## Table of minimum direct gaps for crystals of space group C2

The table lists the minimum direct gaps of 11 crystals of space group C2, calculated with HSE06 in VASP 6.6.1. These calculations were performed on structures that had already been relaxed at the PBEsol level. Unlike the other columns, the mean atomic mass is determined by the composition alone and does not come from the calculations.

| crystal | minimum direct gap (eV) | mean atomic mass (u) |
|---|---|---|
| Si5Ge6Pb | 1.06 | 65 |
| Si5Ge2C3 | 1.20 | 32 |
| Be2Cd2Te3Se | 2.43 | 88 |
| HfTiO4 | 4.45 | 48 |
| Nb2Pb3O8 | 4.55 | 72 |
| LiGaAs2O7 | 4.78 | 31 |
| TiC2O6 | 5.12 | 19 |
| HfTi2O6 | 5.60 | 41 |
| ZnSi2GeO7 | 5.66 | 28 |
| YScSi2O7 | 6.84 | 27 |
| Si3CO8 | 7.86 | 19 |

The largest minimum direct gap in the table is found for Si3CO8 (7.86 eV), the smallest for Si5Ge6Pb (1.06 eV). In general, a higher mean atomic mass goes with a smaller minimum direct gap in this table, although the relation does not hold for every pair. An exception to this tendency is Nb2Pb3O8: its mean atomic mass is higher than that of Si5Ge2C3 (72 u against 32 u), yet its minimum direct gap is larger (4.55 eV against 1.20 eV). Averaged over the 8 crystals that contain oxygen, the minimum direct gap is 5.61 eV. For the other crystals the average is 1.56 eV. Whether each of these crystals can actually be made is not established by such calculations, and some are known only on paper.